**Results for the band gap, volume per atom and density of crystals of four elements**

We calculated the band gap, volume per atom and density of 7 crystals of four elements with PBE+D4+U, using VASP 6.6.1, and collected the results in the table below.

\begin{tabular}{lrrrr}
\hline
crystal & structure & band gap (eV) & volume per atom (Å³) & density (g/cm³) \\
\hline
Cs2AlCuI6 & Fm-3m & 0.000 & 36.543 & 5.08 \\
Ga2Cu2SeS3 & C2 & 1.379 & 19.209 & 4.77 \\
Cs2AlCuCl6 & Fm-3m & 1.928 & 24.873 & 3.80 \\
Cs2AlCuBr6 & Fm-3m & 1.000 & 29.213 & 4.75 \\
AlInCdO4 & R3m & 1.004 & 12.419 & 6.08 \\
MgAlInO4 & R3m & 2.606 & 11.278 & 4.84 \\
ZnAlInO4 & R3m & 2.244 & 11.180 & 5.75 \\
\hline
\end{tabular}

Crystals with a larger band gap mostly showed a smaller volume per atom. The comparison of Cs2AlCuCl6 with AlInCdO4 ran counter to this: a band gap of 1.928 eV against 1.004 eV came with a volume per atom of 24.873 Å³ against 12.419 Å³, so the volume per atom of Cs2AlCuCl6 was larger.